# Films that contain sodium: minimum direct gap and surface energy

The table lists minimum direct gap and surface energy for 8 films that contain sodium. All values were calculated with PBEsol in CP2K.

| crystal | crystal structure | film | minimum direct gap (eV) | surface energy (J/m²) |
|---|---|---|---|---|
| NaZnF3(001) | Pnma | 5.4 Å | 3.85 | 0.465 |
| NaGaTe2(101) | I4/mcm | 15.5 Å | 0.72 | 0.420 |
| NaLiV2O6(001) | C2/c | 8.0 Å | 3.08 | 0.353 |
| Na2PtH6(110) | Fm-3m | 7.7 Å | 3.68 | 0.348 |
| NaLiGa2Te4(100) | I-4 | 10.1 Å | 1.52 | 0.337 |
| Na5BrCl4(11-20) | R-3m | 4.0 Å | 4.23 | 0.329 |
| NaF(001) | rock salt | 7.0 Å | 5.71 | 0.321 |
| NaAgH2F4(010) | C2/m | 8.8 Å | 2.54 | 0.239 |

The highest surface energy in the table is that of NaZnF3(001), 0.465 J/m². The lowest is that of NaAgH2F4(010), 0.239 J/m². In this table, the surface energy and the minimum direct gap show no clear relation.